### Young's modulus and volume per atom in crystals of four elements, computed values

For 14 crystals of four elements, Young's modulus and volume per atom were computed using PET-MAD-S 1.6 in UPET 0.3.1, and the results are collected below. The mean atomic mass is not a calculated result. It follows directly from the formula.

```
crystal      structure  mean atomic mass (u)  Young's modulus (GPa)  volume per atom (Å³)
NbMo3C2N2         P3m1                  54.1                  412.1                 10.49
ZrHfTiN3          P2/m                  59.9                  344.5                 11.13
TiVSi3Ge            C2                  42.6                  281.1                 13.60
Sr4NbAlO8         C2/m                  42.7                  194.3                 13.66
Y6ScInN8          C2/m                  50.3                  266.5                 14.03
HfTiMo2S8         C2/m                  56.2                   88.4                 19.45
Si7Ge2Sn3C2         Cm                  51.6                  124.5                 19.89
MgCdGe2P4          I-4                  50.7                   86.0                 22.34
LaYMgOs          F-43m                 110.6                   54.7                 23.49
Al2Ga2SbAs3       Fmm2                  67.5                   92.7                 24.35
AlGaTeS2          P4_3                  57.7                   56.0                 25.84
MgCd2TeS2           Cc                  73.5                   44.9                 27.39
Al5GaSb5As        Pmm2                  74.0                   73.8                 28.26
CdCu2SiTe4        Aem2                  97.2                   46.8                 28.34
```

Sorting by volume per atom puts the crystals roughly, but not strictly, in order of falling Young's modulus. Al2Ga2SbAs3 and MgCdGe2P4 go against this: Al2Ga2SbAs3 has the larger volume per atom (24.35 Å³ against 22.34 Å³), yet its Young's modulus is higher, 92.7 GPa against 86.0 GPa. Mean Young's modulus: 341.0 GPa for the 3 crystals that contain nitrogen, 103.9 GPa for all others.

These calculations say nothing about whether every crystal here can be made. Several may exist only on paper.